# Table of band gaps for crystals of three elements

This section reports band gaps of 10 crystals of three elements, computed with r2SCAN in the unnamed plane-wave code. Mean atomic masses follow from the formula of each crystal and are not results of the calculations.

| crystal | structure | mean atomic mass (u) | band gap (eV) |
|---|---|---|---|
| HgCdTe2 | Pmn2_1 | 142 | 0.3 |
| Nb2Pd3Te8 | Pbam | 117 | 0.3 |
| HfPbO3 | P4mm | 87 | 2.7 |
| TaNb2P3 | P2/m | 77 | 0.0 |
| NbCo4Mo | C2/m | 71 | 0.0 |
| ZrFe6Ge4 | R-3m | 65 | 0.0 |
| AlInP2 | Pmc2_1 | 51 | 1.8 |
| HfTiO4 | P-3m1 | 48 | 4.0 |
| Ti2CrN3 | Immm | 32 | 0.0 |
| LiNbO3 | C2/m | 30 | 4.1 |

A mean band gap of 3.6 eV is found for the 3 crystals that contain oxygen, and one of 0.3 eV for the rest. Within this set, the mean atomic mass does not follow the band gap in any evident way.